## Crystals that contain sodium: volume per atom, formation energy, band gap and density

Here we look at 8 crystals that contain sodium. Their volume per atom, formation energy, band gap and density were calculated with PBEsol, using VASP, and are collected in the table.

| crystal | structure | volume per atom (Å³) | formation energy (eV/atom) | band gap (eV) | density (g/cm³) |
|---|---|---|---|---|---|
| NaAg2SbTe4 | I-42m | 34.30 | -0.1188 | 0.2 | 5.270 |
| NaLiIn2Te4 | I422 | 29.08 | -0.5175 | 0.5 | 5.497 |
| Na3BiSe4 | Cmmm | 25.07 | -0.6001 | 0.0 | 4.916 |
| Na4AuPd3Pb4 | C222 | 22.36 | -0.2640 | 0.0 | 8.894 |
| NaPbO2 | P4/mmm | 13.71 | -1.2268 | 0.0 | 7.939 |
| NaLi3V4O12 | C2 | 13.00 | -2.3923 | 3.0 | 2.808 |
| Na2PtH4 | I4/mmm | 12.78 | -0.3771 | 2.0 | 4.548 |
| Na3Cu2F5 | I4/mmm | 12.24 | -1.9181 | 0.2 | 3.949 |

Of the crystals in the table, Na4AuPd3Pb4 has the highest density, 8.894 g/cm³, and NaLi3V4O12 the lowest, 2.808 g/cm³. Here the band gap and the density tend to move in opposite directions. Not every pair follows this. Although NaLiIn2Te4 has a larger band gap than Na3BiSe4 (0.5 eV against 0.0 eV), its density is higher (5.497 g/cm³ against 4.916 g/cm³).